Table of work function and density of states near the Fermi level, films with (100) faces that contain germanium

The table holds calculated work function and density of states near the Fermi level of 11 films with (100) faces that contain germanium. Method: PBE. Program: CP2K.

<table>
<tr><th>crystal</th><th>crystal structure</th><th>film</th><th>work function (eV)</th><th>DOS within 0.2 eV of the Fermi level (states/eV per atom)</th></tr>
<tr><td>Si3Ge2C(100)</td><td>I-4m2</td><td>5.5 Å</td><td>4.8</td><td>0.433</td></tr>
<tr><td>MoGe2(100)</td><td>Pnma</td><td>9.5 Å</td><td>4.7</td><td>0.612</td></tr>
<tr><td>Rh2SiGe(100)</td><td>Pmn2_1</td><td>4.8 Å</td><td>4.7</td><td>0.821</td></tr>
<tr><td>PtGe(100)</td><td>Pnma</td><td>11.6 Å</td><td>4.6</td><td>0.344</td></tr>
<tr><td>Pd3GeSn2(100)</td><td>–</td><td>9 Å, Ge at the surface</td><td>4.5</td><td>0.426</td></tr>
<tr><td>CoAuGe2(100)</td><td>Pmn2_1</td><td>7.3 Å</td><td>4.5</td><td>0.558</td></tr>
<tr><td>ZrPtGe2(100)</td><td>Pmn2_1</td><td>4.1 Å</td><td>4.5</td><td>0.550</td></tr>
<tr><td>Ru4Si2GeSn(100)</td><td>–</td><td>10 Å, Sn at the surface</td><td>4.5</td><td>0.783</td></tr>
<tr><td>Co2Ni3Pd5Ge10(100)</td><td>–</td><td>9 Å, Co at the surface</td><td>4.3</td><td>0.618</td></tr>
<tr><td>ZrTiSi3Ge(100)</td><td>C2</td><td>10.9 Å</td><td>4.2</td><td>0.496</td></tr>
<tr><td>ZrTiSi2Ge2(100)</td><td>C2</td><td>6.6 Å</td><td>4.1</td><td>0.582</td></tr>
</table>

Rh2SiGe(100) has the highest density of states near the Fermi level in the table, 0.821 states/eV per atom. The lowest density of states near the Fermi level belongs to PtGe(100), with 0.344 states/eV per atom. Sorting by work function gives no clear order in the density of states near the Fermi level.